Computed band gaps, crystals of space group Fmm2

Here we list 7 crystals of space group Fmm2 together with their band gaps. The values are results of SCAN calculations that we run in VASP. The crystal structures used here are relaxed beforehand with PBEsol. The column for mean atomic mass comes from the formula alone.

```
crystal        band gap (eV)  mean atomic mass (u)
Al4TeSeO2               0.00                    43
Li2VSe2                 0.00                    45
Rb2Ti2Cu2PN3            0.74                    47
Rb2Ti2Ag2PN3            0.62                    56
Al2Ni12BiSb             0.00                    68
Rb2Ti2Au2PN3            0.97                    73
Rb2InAgBr3Cl3           0.87                    74
```

Along Rb2Ti2Cu2PN3 0.74 eV, Rb2Ti2Ag2PN3 0.62 eV, Rb2Ti2Au2PN3 0.97 eV, where one element moves down its group, the band gap goes up at some steps and down at others. In most cases, a higher mean atomic mass goes together with a larger band gap. One departure is seen for Al2Ni12BiSb, whose mean atomic mass of 68 u is higher than the 47 u of Rb2Ti2Cu2PN3, while its band gap of 0.00 eV is smaller than the 0.74 eV of Rb2Ti2Cu2PN3. On average, the band gap comes to 0.80 eV for the 4 crystals that contain rubidium and to 0.00 eV for the rest.